## Calculated shear modulus and maximum zone-centre phonon frequency without LO shift for crystals of space group Cm

So what's in the table: 11 crystals of space group Cm, with shear modulus and maximum zone-centre phonon frequency without LO shift for each, worked out using PET-OMat-S+D3(BJ) in UPET.

| crystal | shear modulus (GPa) | max. phonon at Γ, no LO shift (cm⁻¹) |
|---|---|---|
| CaMgBr2Cl2 | 9.7 | 286.0 |
| Al4Se3S | 17.8 | 464.0 |
| HfSn2Se5S | 18.9 | 282.1 |
| HfSn2SeS5 | 21.6 | 326.3 |
| GaIn2SbAs2 | 25.6 | 243.0 |
| GaAlSb2 | 29.4 | 327.3 |
| Ga3SbAsP | 37.1 | 346.8 |
| Mo2TeSeS2 | 39.2 | 432.0 |
| GaAsP2 | 40.5 | 354.3 |
| ZrTi2VO8 | 47.1 | 847.6 |
| TaNb2Sb3 | 63.6 | 250.5 |

The range of maximum zone-centre phonon frequency without LO shift runs from 243.0 cm⁻¹ for GaIn2SbAs2 up to 847.6 cm⁻¹ for ZrTi2VO8. If you try to line up shear modulus against maximum zone-centre phonon frequency without LO shift here, no pattern really shows up.